# Crystals of space group Pm: volume per atom and formation energy

For 10 crystals of space group Pm, volume per atom and formation energy as calculated with rev-vdW-DF2 using VASP.

| crystal | volume per atom (Å³) | formation energy (eV/atom) |
|---|---|---|
| ReMo3Te4Se4 | 22.75 | -0.32 |
| Ge2Pb2Te2SeS | 28.60 | -0.27 |
| NbW3Se7S | 20.75 | -0.57 |
| Hf2W2Te5S3 | 24.09 | -0.58 |
| GeSb2Te3Se | 29.93 | -0.14 |
| GeSnSe3S | 23.71 | -0.25 |
| PtSnSe3S | 22.76 | -0.41 |
| Ge3SnTe4 | 29.04 | -0.11 |
| Ta3WTe7Se | 25.64 | -0.29 |
| TiTeSe2 | 22.98 | -0.74 |

On the whole, the larger the volume per atom, the higher the formation energy. Against the trend, Hf2W2Te5S3 has a larger volume per atom than ReMo3Te4Se4, 24.09 Å³ against 22.75 Å³, while its formation energy of -0.58 eV/atom is lower than the -0.32 eV/atom of ReMo3Te4Se4.

For PtSnSe3S and TiTeSe2, volume per atom is nearly equal at 22.76 Å³ and 22.98 Å³, yet formation energy is -0.41 eV/atom and -0.74 eV/atom. Averaged over the 4 crystals that contain germanium, volume per atom is 27.82 Å³. The remaining crystals average 23.16 Å³.